Table of density and band gap for crystals that contain potassium

Each of the 10 crystals that contain potassium in this table has its density and band gap given, calculated with r2SCAN+D3(BJ) in the unnamed plane-wave code.

| crystal | density (g/cm³) | band gap (eV) |
|---|---|---|
| K3Li3Bi2 (P-6m2) | 3.5 | 0.6 |
| KClO3 (R3m) | 2.6 | 5.4 |
| K2TaNbO6 (Imm2) | 5.8 | 2.5 |
| CsKNa2Se2 (P-4m2) | 2.9 | 2.0 |
| KP3 (I4/mcm) | 1.2 | 0.0 |
| K4Se5S (Cm) | 3.3 | 1.0 |
| KWO3 (cubic perovskite) | 7.5 | 0.0 |
| KLaHf2O6 (I-42m) | 7.7 | 4.6 |
| K2Se3 (Cmc2_1) | 3.5 | 1.0 |
| K2MgZnF6 (Fm-3m) | 3.7 | 6.6 |

The band gap and the density vary here without any clear connection. The density ranges from 1.2 g/cm³ for KP3 up to 7.7 g/cm³ for KLaHf2O6. Of the crystals here, 4 contain oxygen. The density averages 5.9 g/cm³ among them and 3.0 g/cm³ among the rest.